### Computed Debye temperature, maximum zone-centre phonon frequency without LO shift, c-axis lattice thermal conductivity at 300 K and Young's modulus of crystals that contain indium

We calculated the Debye temperature, maximum zone-centre phonon frequency without LO shift, c-axis lattice thermal conductivity at 300 K and Young's modulus of 6 crystals that contain indium. The method was PBEsol, and the program was the unnamed code. The results are in the table.

| crystal | elastic Debye temperature (K) | max. phonon at Γ, no LO shift (cm⁻¹) | c-axis lattice thermal conductivity at 300 K (W/(m K)) | Young's modulus (GPa) |
|---|---|---|---|---|
| In6SbP5 (P3m1) | 260.86 | 323 | 6.1 | 71.5 |
| Ga2InSbAs2 (P3m1) | 258.83 | 244 | 5.5 | 75.7 |
| AlIn4As5 (R3m) | 255.43 | 349 | 11.1 | 72.7 |
| In6SbAs3P2 (P3m1) | 236.63 | 310 | 6.8 | 65.7 |
| Ga3In2Sb5 (R3m) | 221.62 | 212 | 7.1 | 63.2 |
| GaIn2Bi3 (I-4m2) | 146.58 | 173 | 2.6 | 39.8 |

In6SbP5 had the highest Debye temperature in the table, 260.86 K. GaIn2Bi3 had the lowest, 146.58 K. Young's modulus and Debye temperature tended to rise together. A higher Young's modulus usually came with a higher Debye temperature.

The tendency failed for Ga2InSbAs2 and In6SbP5. Ga2InSbAs2 had a higher Young's modulus (75.7 GPa against 71.5 GPa). But its Debye temperature of 258.83 K was lower than the 260.86 K of In6SbP5. Among the crystals that contain gallium, 3 in all, the Debye temperature averaged 209.01 K. The remaining crystals averaged 250.97 K.